## Table of defect formation energy and gap between filled and empty levels, point defects in crystals that contain selenium

The table lists 10 point defects in crystals that contain selenium with their defect formation energy and gap between filled and empty levels, calculated with PBE in SIESTA 5.4.2.

```
crystal       crystal structure                                              defect  defect formation energy (eV)  gap between filled and empty levels (eV)
GeSeS                         –                 Ge vacancy, sheet, cell of 47 atoms                          2.09                                      0.00
CsPt2Se3                   R-3m                        Cs vacancy, cell of 23 atoms                          3.54                                      0.00
NbCu3Se3S                   R3m                        Nb vacancy, cell of 31 atoms                          5.42                                      0.00
ZnCd5Se6                     R3          Se vacancy (site 1 of 4), cell of 23 atoms                          2.76                                      1.19
Sn2SeS3                    Ima2                  S-on-Se antisite, cell of 24 atoms                         -0.21                                      0.78
Sn4Se7S                       –   Sn vacancy (site 4 of 4), sheet, cell of 35 atoms                          3.87                                      0.00
WSe2                          –           W-on-Se antisite, sheet, cell of 36 atoms                          7.45                                      0.00
Zn4Te2SeS                  P3m1    S-on-Te antisite (site 2 of 2), cell of 32 atoms                         -0.84                                      0.39
Bi2Sb2Te3Se3                  –  Te vacancy (next to 3 Bi), sheet, cell of 19 atoms                          1.14                                      0.18
Zn5Se2S3                    R3m    S-on-Se antisite (site 1 of 2), cell of 30 atoms                         -0.53                                      1.58
```

Mean gap between filled and empty levels: 1.05 eV for the 3 crystals that contain zinc, 0.14 eV for all others. A larger gap between filled and empty levels tends to go with a lower defect formation energy, though not in every case. The Se vacancy in ZnCd5Se6 and the S-on-Te antisite in Zn4Te2SeS run against this. The Se vacancy in ZnCd5Se6 has the larger gap between filled and empty levels (1.19 eV against 0.39 eV), but its defect formation energy, 2.76 eV, is higher than the -0.84 eV of the S-on-Te antisite in Zn4Te2SeS.